The table below lists the mean nearest-neighbour distance and band gap of 6 crystals of space group P-6m2 that contain bromine, all of which were calculated with LDA in GPAW.

<table>
<tr><th>crystal</th><th>mean nearest-neighbour distance (Å)</th><th>band gap (eV)</th></tr>
<tr><td>TaAsBr</td><td>2.64</td><td>0.000</td></tr>
<tr><td>Zn2PBr</td><td>2.45</td><td>0.000</td></tr>
<tr><td>Mg2PBr</td><td>2.62</td><td>0.707</td></tr>
<tr><td>La2BrNF2</td><td>2.49</td><td>1.562</td></tr>
<tr><td>Sc2BrNF2</td><td>2.20</td><td>1.641</td></tr>
<tr><td>Y2BrNF2</td><td>2.34</td><td>2.463</td></tr>
</table>

Crystals with a larger mean nearest-neighbour distance tend to have a smaller band gap, although this is a general tendency and not a strict rule. An example that breaks the trend is Mg2PBr, whose mean nearest-neighbour distance of 2.62 Å is larger than the 2.45 Å of Zn2PBr, but whose band gap of 0.707 eV is larger than the 0.000 eV of Zn2PBr. The two ends of the range of mean nearest-neighbour distance are TaAsBr, with the largest mean nearest-neighbour distance of 2.64 Å, and Sc2BrNF2, with the smallest mean nearest-neighbour distance of 2.20 Å.